**Results for crystals that contain zinc, minimum direct gaps**

Calculated here with HSE06@PBE in GPAW 26.7.0: minimum direct gaps of 11 crystals that contain zinc, one row per crystal. Relaxation of the structures was done separately, with r2SCAN, ahead of these runs. The column for mean atomic mass is fixed by each formula and was not calculated.

```
crystal              minimum direct gap (eV)  mean atomic mass (u)
Zn3SeS2 (Cm)                            2.79                    57
Mg3Zn2CdS6 (Pm)                         3.22                    42
ZnCdSe2 (P-4m2)                         1.64                    84
Mg3Zn3Se5S (Cm)                         2.71                    58
Na2Zn2O3 (P4_32_12)                     3.02                    32
Zn2Cd3HgS6 (Cm)                         1.88                    72
HfZn2SnO6 (R3)                          4.57                    52
Sr2ZnN2 (I4/mmm)                        1.69                    54
Mg4Zn3O7 (C2/m)                         4.86                    29
Zn6TeSe3S2 (P3m1)                       1.15                    68
ZnCdW2O8 (P2)                           4.78                    56
```

On the whole, minimum direct gap and mean atomic mass move in opposite directions. Where the minimum direct gap is larger, the mean atomic mass is mostly lower. Not every pair follows the tendency. The minimum direct gap of ZnCdW2O8 is larger than that of Na2Zn2O3 (4.78 eV versus 3.02 eV), while its mean atomic mass of 56 u is higher than the 32 u of Na2Zn2O3. A pair worth recording: Mg4Zn3O7 and ZnCdW2O8, nearly matched in minimum direct gap (4.86 eV, 4.78 eV) but clearly apart in mean atomic mass (29 u, 56 u).